### Comparison of crystals that contain titanium by density of states near the Fermi level, formation energy and mean nearest-neighbour distance

We calculate density of states near the Fermi level, formation energy and mean nearest-neighbour distance for 20 crystals that contain titanium with PBEsol, using GPAW, and list them below. The formula alone fixes the mean atomic mass, so no calculation enters that column.

```
crystal        structure  DOS within 0.2 eV of the Fermi level (states/eV per atom)  formation energy (eV/atom)  mean atomic mass (u)  mean nearest-neighbour distance (Å)
TiBiO3               R3m                                                       0.58                     -2.0603                    61                               2.0347
TiNbVN3             Imm2                                                       0.55                     -1.4078                    39                               2.0813
TiVCN                R3m                                                       0.41                     -1.1349                    31                               2.0755
TiWN                  Cm                                                       0.37                     -0.9918                    82                               2.0654
Ti2Al3RhRu4         P4mm                                                       0.48                     -0.7749                    68                               2.5892
TiMoB4              Pmmm                                                       0.34                     -0.7624                    31                               1.9492
Ti2MnAl2FePt2      P-4m2                                                       0.28                     -0.7210                    81                               2.5963
TiTaAlC            P-3m1                                                       0.28                     -0.6739                    67                               2.3120
Ti3PdSi4              Pm                                                       0.68                     -0.6414                    45                               2.4617
TiNiSi2             Pmmn                                                       0.33                     -0.5757                    41                               2.3729
TiTaIrMo           F-43m                                                       0.30                     -0.5714                   129                               2.7148
Ti2SiGe3              C2                                                       0.36                     -0.5457                    57                               2.5888
Ti2TaPtSi4          Pmmm                                                       0.76                     -0.4824                    73                               2.5393
TiAl2               Cmmm                                                       0.43                     -0.4358                    34                               2.7131
HfTiV2Si4           Pmmm                                                       0.59                     -0.4280                    55                               2.5244
TiAl2               Pmmn                                                       0.72                     -0.1953                    34                               2.7923
NaTi2SbC          P4/mmm                                                       0.81                     -0.1916                    50                               2.3075
TiZn                R-3m                                                       0.72                     -0.0474                    57                               2.7338
HfTi8               Amm2                                                       0.96                      0.0211                    62                               2.6824
ZrTi2             I4/mmm                                                       1.62                      0.0775                    62                               2.7973
```

Crystals with a larger mean nearest-neighbour distance tend to have a higher formation energy as well. Compare Ti2MnAl2FePt2 with NaTi2SbC: the mean nearest-neighbour distance of Ti2MnAl2FePt2 is larger at 2.5963 Å (against 2.3075 Å), but its formation energy of -0.7210 eV/atom is lower than the -0.1916 eV/atom of NaTi2SbC. The formation energy of TiBiO3, -2.0603 eV/atom, differs clearly from that of TiWN, -0.9918 eV/atom, although their mean nearest-neighbour distances are close (2.0347 Å and 2.0654 Å).